This table holds density, band gap and mean nearest-neighbour distance of 16 crystals that contain oxygen, all worked out by calculation in VASP 6.6.1 with PBEsol.

```
crystal              density (g/cm³)  band gap (eV)  mean nearest-neighbour distance (Å)
Na3Cu5O4 (Cm)                  4.543           0.85                                1.943
Ba2Zr3HfSn2O12 (Cm)            6.632           2.86                                2.153
La2YScO6 (P-3m1)               5.326           1.57                                2.278
SrO (NiAs type)                5.167           2.95                                2.556
Ca2VPtO6 (C2/m)                6.442           0.00                                2.030
LiO (rock salt)                2.377           0.00                                2.001
Nb3WO8 (P2/m)                  7.117           0.00                                1.994
Rb2TeO3 (C2/m)                 4.149           3.53                                2.208
Mg2CuO3 (P-3m1)                4.747           0.00                                2.096
Co2PdPbO4 (P2/m)               9.116           0.00                                1.970
BaSr2Zr3O9 (P4/mmm)            5.656           3.21                                2.239
Na2SO4 (Cmcm)                  2.702           5.07                                1.727
TiGe2O6 (C222)                 3.015           4.10                                1.747
LiNbO3 (Amm2)                  4.003           2.41                                1.875
HfTi2TaO8 (C2/m)               7.169           0.00                                1.991
WMoO6 (I4/mmm)                 5.683           0.21                                1.877
```

At the top of the range in mean nearest-neighbour distance stands SrO, with 2.556 Å. At the bottom stands Na2SO4, with 1.727 Å. No clear pattern links the density to the mean nearest-neighbour distance among these crystals. For Ca2VPtO6 and LiO the mean nearest-neighbour distance is nearly equal, 2.030 Å against 2.001 Å, whilst the density is 6.442 g/cm³ against 2.377 g/cm³.

The band gaps here come from PBEsol, which usually gives smaller values than measurement.